The table holds 16 crystals that contain strontium. It lists their band gaps. Quantum ESPRESSO 7.5 was used to compute these with PBEsol+U. Before these calculations, the structures had been relaxed with PBEsol. The mean atomic mass is not a calculated result. It follows from the formula.

| crystal | structure | band gap (eV) | mean atomic mass (u) |
|---|---|---|---|
| Sr3VMnO8 | R3m | 1.39 | 38.21 |
| Sr2VGaO6 | Fm-3m | 1.49 | 39.19 |
| SrTi2SnO6 | P4/mmm | 1.80 | 39.81 |
| Sr2TiO4 | I4/mmm | 2.26 | 41.01 |
| Sr2ZrTiO6 | P4mm | 2.29 | 41.03 |
| Sr2ZrTiO6 | P4/mmm | 2.18 | 41.03 |
| Sr2ZrTiO6 | I4/m | 2.91 | 41.03 |
| BaSrTi2O6 | I4mm | 1.99 | 41.67 |
| BaSrTi2O6 | R3m | 2.38 | 41.67 |
| BaSrVGaO6 | F-43m | 1.53 | 44.16 |
| Sr2HfTiO6 | I4/m | 2.97 | 49.76 |
| Sr2HfTiO6 | P4/mbm | 2.22 | 49.76 |
| Sr4ZrHf2TiO12 | P4/m | 2.94 | 51.93 |
| BaSrNiWO6 | F-43m | 2.73 | 56.35 |
| SrHfTiPbO6 | Pmm2 | 2.76 | 61.72 |
| BaSrHf2O6 | Fm-3m | 3.73 | 67.79 |

The mean atomic mass mostly grows with the band gap. A few crystals may break this pattern. Compare Sr2ZrTiO6 (I4/m) with Sr2HfTiO6 (P4/mbm). The band gap is larger for Sr2ZrTiO6 (I4/m), at 2.91 eV against 2.22 eV. The mean atomic mass of Sr2ZrTiO6 (I4/m), 41.03 u, is nevertheless lower than that of Sr2HfTiO6 (P4/mbm), 49.76 u. Split the table by whether the crystals contain vanadium. The 3 that do have a mean band gap of 1.47 eV. The rest have 2.55 eV. Not all of these crystals are known to be makeable. Calculations like these cannot decide that. Some exist only on paper.